The table below lists 11 crystals that contain carbon with their volume per atom, minimum optical phonon frequency and density. All values were calculated with PET-MAD-S 1.6 in UPET.

```
crystal           volume per atom (Å³)  min. optical phonon at Γ (cm⁻¹)  density (g/cm³)
GePb5C2 (R3m)                     25.9                             12.3            9.092
TaSi2Ge2C (P3m1)                  18.3                             66.1            5.974
SrCu4CS (P-6m2)                   17.0                           -156.2            5.383
Nb4Si2CN (P-3m1)                  13.8                            115.5            6.837
Nb2W2CN (P4mm)                    12.8                            112.0           12.562
TiWPC (P-6m2)                     12.4                             89.8            9.189
TiVC2 (P-4m2)                     12.3                            229.2            4.152
Si5PbC6 (P3m1)                    11.6                             70.6            5.005
TiInCN (R3m)                      11.5                            -82.2            6.823
Nb8C3N5 (Pmmm)                    11.1                            -82.7            7.962
GePbC14 (Imm2)                     8.0                            131.1            5.826
```

- The density ranges from 4.152 g/cm³ for TiVC2 up to 12.562 g/cm³ for Nb2W2CN.
- Sorting by volume per atom does not bring any clear order into density for this set.
- A useful relation to keep in mind: density (g/cm³) = 1.6605 × mean atomic mass (u) / volume per atom (Å³).
- The volume per atom of TiWPC (12.4 Å³) is very close to that of TiVC2 (12.3 Å³). Their density, 9.189 g/cm³ and 4.152 g/cm³, is clearly different.
- Crystals that contain niobium (3 of them) have a mean density of 9.120 g/cm³, whereas the other crystals average 6.431 g/cm³.

A word on reading the table: frequencies listed as negative are really imaginary. Their presence tells us that this form of the structure is not stable.